# Computed values of volume per atom and density for crystals of two elements

This table gives calculated values of the volume per atom and density for 15 crystals of two elements, with every calculation done in MACE at the MACE-MPA-0+D3(BJ) level.

| crystal | volume per atom (Å³) | density (g/cm³) |
|---|---|---|
| GeC (P-6m2) | 12.421 | 5.66 |
| MgSe (wurtzite) | 26.095 | 3.29 |
| ZrO2 (P4_2/nmc) | 11.530 | 5.92 |
| Na2O (Pn-3m) | 20.299 | 1.69 |
| MgSe (rock salt) | 19.883 | 4.31 |
| LiCl (wurtzite) | 20.173 | 1.74 |
| SiO2 (P6_322) | 15.718 | 2.12 |
| CsI (rock salt) | 55.434 | 3.89 |
| SnS2 (I-42d) | 26.184 | 3.86 |
| NaBr (rock salt) | 25.752 | 3.32 |
| AgCl (rock salt) | 21.092 | 5.64 |
| TiO2 (Pnma) | 17.041 | 2.59 |
| BN (zinc blende) | 5.904 | 3.49 |
| CdTe2 (Pa-3) | 30.324 | 6.71 |
| HfO2 (I4_1/amd) | 14.053 | 8.29 |

The density ranges from 1.69 g/cm³ for Na2O, which has the lowest density, up to 8.29 g/cm³ for HfO2, which has the highest density. The volume per atom does not follow the density in any obvious pattern across this set of crystals. The relation used here is that density is the mean atomic mass divided by the volume per atom, where a mass in u and a volume in Å³ give g/cm³ after multiplication by 1.6605. Although the density of CsI (3.89 g/cm³) is almost equal to that of SnS2 (3.86 g/cm³), the two crystals differ clearly in volume per atom, with 55.434 Å³ and 26.184 Å³.